I ran WC calculations in GPAW for 7 films with (10-10) faces, and the table collects their band gap, ionisation energy and electron affinity. The crystal structures were relaxed with PBE before these calculations.

```
crystal,crystal structure,film,band gap (eV),ionisation energy (eV),electron affinity (eV)
Na3Sb(10-10),P6_3/mmc,4.6 Å,0.40,2.8,2.354
CdTe(10-10),P3_221,13.3 Å,1.01,4.6,3.608
Al6As5P(10-10),P31m,18.1 Å,1.46,5.2,3.772
ZnS(10-10),wurtzite,10.0 Å,2.16,6.1,3.937
ZnTe(10-10),wurtzite,3.8 Å,2.27,5.4,3.176
SiC(10-10),P6_3mc,"5.4 Å, H-capped",3.07,5.1,2.017
SiO2(10-10),R32,9.3 Å,4.36,7.7,3.295
```

Ionisation energy ranges from 2.8 eV for Na3Sb(10-10) up to 7.7 eV for SiO2(10-10). Sorting by band gap puts the crystals roughly, but not exactly, in order of rising ionisation energy. SiC(10-10) does not fit the trend. Compared with ZnS(10-10), its band gap is larger (3.07 eV against 2.16 eV), while its ionisation energy is lower (5.1 eV against 6.1 eV).